The table lists electron affinity, band gap and ionisation energy for 7 films that contain aluminium, calculated with HSEsol in VASP. All crystal structures had been relaxed with HSE06 before these calculations.

| crystal | crystal structure | film | electron affinity (eV) | band gap (eV) | ionisation energy (eV) |
|---|---|---|---|---|---|
| CaAl2O4(010) | P2_1/m | 5.7 Å | 1.20 | 5.2 | 6.432 |
| NbAlO4(010) | P2_12_12 | 4.9 Å | 3.53 | 4.1 | 7.657 |
| ZnAlNO(100) | Pca2_1 | 13.7 Å | 3.29 | 3.0 | 6.254 |
| InAlN2(010) | Pna2_1 | 13.3 Å | 3.79 | 2.5 | 6.263 |
| Al4Sb2AsP(010) | Cm | 4.1 Å | 3.58 | 2.3 | 5.901 |
| Al4GaAsP4(010) | Cm | 7.8 Å | 4.16 | 2.0 | 6.117 |
| Al2CuAgTe4(100) | I-42m | 6.1 Å | 4.27 | 1.4 | 5.667 |

With 4.27 eV, Al2CuAgTe4(100) tops the table in electron affinity. At the bottom is CaAl2O4(010), with 1.20 eV. Crystals whose band gap is larger tend to have a smaller electron affinity. Compared with ZnAlNO(100), NbAlO4(010) has a larger band gap (4.1 eV, 3.0 eV) and still a larger electron affinity (3.53 eV, 3.29 eV). For the 3 entries that contain oxygen, the mean electron affinity comes to 2.67 eV, compared with 3.95 eV for the rest.